## Calculated band gap, mean nearest-neighbour distance and layer spacing for sheets that contain selenium

We now look at 10 sheets that contain selenium. Their band gap, mean nearest-neighbour distance and layer spacing, as given below, come from LDA calculations carried out in CP2K.

| crystal | form | band gap (eV) | mean nearest-neighbour distance (Å) | layer spacing (Å) |
|---|---|---|---|---|
| GeSb2Te3Se | 2 layers | 0.0 | 2.91 | 13.3643 |
| GeBi2Te2Se2 | 2 layers | 0.0 | 2.90 | 13.2505 |
| GeSb2Se4 | turned 180°, Se over Sb | 0.0 | 2.75 | 12.8714 |
| Sb4Te3Se3 | 2 layers | 0.3 | 2.90 | 9.7169 |
| ScSbTeSe2 | 3 layers | 0.0 | 2.77 | 9.5260 |
| MoTeSe | turned 180°, Te over a hollow | 0.8 | 2.58 | 6.7854 |
| SnSe2 | 4 layers | 0.4 | 2.70 | 5.8857 |
| GeSeS | 2 layers | 0.0 | 2.45 | 5.7877 |
| Sb4Se3S3 | 2 layers | 0.8 | 2.58 | 5.7168 |
| NiSe | 4 layers | 0.0 | 2.32 | 5.1856 |

GeSb2Te3Se has the largest layer spacing of the table, 13.3643 Å. At the other end is NiSe, with 5.1856 Å. Crystals with a larger mean nearest-neighbour distance mostly have a larger layer spacing as well, although this is a tendency rather than a strict rule. An exception appears with Sb4Te3Se3 and GeSb2Se4. The layer spacing of Sb4Te3Se3 is smaller (9.7169 Å, against 12.8714 Å for GeSb2Se4), even though Sb4Te3Se3 has the larger mean nearest-neighbour distance (2.90 Å, against 2.75 Å). The mean nearest-neighbour distance of GeSb2Te3Se (2.91 Å) is close to that of Sb4Te3Se3 (2.90 Å). Their layer spacing, however, is quite different, 13.3643 Å for GeSb2Te3Se and 9.7169 Å for Sb4Te3Se3.